**Table of crystals with the bcc structure with their density of states near the Fermi level and Fermi velocity**

Calculations with LAK, run in VASP 6.6.1, provide the density of states near the Fermi level and Fermi velocity of the 6 crystals with the bcc structure in the table below. PBEsol provides the relaxed crystal structures that these calculations start from.

\begin{tabular}{lrr}
\hline
crystal & DOS within 0.2 eV of the Fermi level (states/eV per atom) & mean Fermi velocity (×10⁵ m/s) \\
\hline
Ru & 1.70 & 4.124 \\
Ni & 0.98 & 4.362 \\
Fe & 0.60 & 5.183 \\
Co & 0.81 & 5.580 \\
W & 0.35 & 8.825 \\
Bi & 0.61 & 14.249 \\
\hline
\end{tabular}

Of all entries, Ru has the highest density of states near the Fermi level, at 1.70 states/eV per atom, and W the lowest density of states near the Fermi level, at 0.35 states/eV per atom. When we move to crystals whose Fermi velocity is higher, the density of states near the Fermi level mostly becomes lower. The tendency does not hold for Co and Fe. Although Co has a higher Fermi velocity (5.580 ×10⁵ m/s against 5.183 ×10⁵ m/s), its density of states near the Fermi level is higher than that of Fe (0.81 states/eV per atom against 0.60 states/eV per atom).